Here 15 crystals that contain cobalt are compared by their Young's modulus and minimum optical phonon frequency, each value calculated with MACE-MPA-0 as implemented in MACE.

| crystal | structure | Young's modulus (GPa) | min. optical phonon at Γ (cm⁻¹) |
|---|---|---|---|
| CoReSi2 | P2_1 | 307.7 | 116.2 |
| Ta4CoNi3Si4 | Pm | 300.1 | 86.4 |
| CoNi2B3 | C2/m | 293.2 | 131.5 |
| MnCo2Ni3 | C2/m | 252.9 | 156.3 |
| FeCoPt2 | Pmmm | 249.3 | 84.8 |
| FeCo2Pt | P4/mmm | 244.6 | 117.6 |
| AlCoRuSn | P4mm | 210.2 | 130.9 |
| Ta5Co11 | P4mm | 208.6 | 59.6 |
| CoPtSiGe | Pm | 193.7 | 73.7 |
| TiAl4Co2Mo | Pmm2 | 141.1 | 74.9 |
| TaAlCo | Cmmm | 137.9 | 84.9 |
| CaAl8InCo2 | Cmmm | 97.0 | 28.3 |
| CoPdSi4 | I4_1/amd | 55.5 | 92.0 |
| Zr4CoAg | I422 | 48.4 | 39.6 |
| BaLi9Co2 | P6/mmm | 26.0 | 44.6 |

Of all entries, MnCo2Ni3 shows the highest minimum optical phonon frequency (156.3 cm⁻¹), while CaAl8InCo2 shows the lowest (28.3 cm⁻¹). If the rows are compared pairwise, the one with the higher Young's modulus usually also has the higher minimum optical phonon frequency. Compare Ta5Co11 with CoPdSi4. With 208.6 GPa against 55.5 GPa, Ta5Co11 has the higher Young's modulus, and still its minimum optical phonon frequency is lower: 59.6 cm⁻¹ against 92.0 cm⁻¹. Averaged over the 3 crystals that contain nickel, the minimum optical phonon frequency comes to 124.7 cm⁻¹, compared with 78.9 cm⁻¹ for the rest.